Crystals that contain tungsten: density of states near the Fermi level, mean nearest-neighbour distance, density and formation energy

Unnamed-code calculations with PBEsol give the density of states near the Fermi level, mean nearest-neighbour distance, density and formation energy of the 7 crystals that contain tungsten listed here.

| crystal | DOS within 0.2 eV of the Fermi level (states/eV per atom) | mean nearest-neighbour distance (Å) | density (g/cm³) | formation energy (eV/atom) |
|---|---|---|---|---|
| NaWO3 (cubic perovskite) | 0.20 | 2.0984 | 7.269 | -2.1786 |
| Nb2W2CN3 (P3m1) | 0.25 | 2.1656 | 12.147 | -0.7615 |
| TiWN (P4/nmm) | 0.80 | 2.1305 | 11.618 | -0.3951 |
| Al3W (I4/mmm) | 0.67 | 2.6952 | 7.373 | -0.0987 |
| RuW (WC type) | 0.79 | 2.7241 | 16.277 | 0.0907 |
| AgW3 (Cmmm) | 0.62 | 2.7128 | 17.211 | 0.3162 |
| WMoGe (I-4m2) | 0.73 | 2.5468 | 11.724 | 0.6869 |

Crystals with a larger mean nearest-neighbour distance mostly have a higher density as well. Compared with Nb2W2CN3, Al3W has a larger mean nearest-neighbour distance, 2.6952 Å against 2.1656 Å, but a lower density, 7.373 g/cm³ against 12.147 g/cm³. Extremes of density: AgW3 at 17.211 g/cm³ and NaWO3 at 7.269 g/cm³.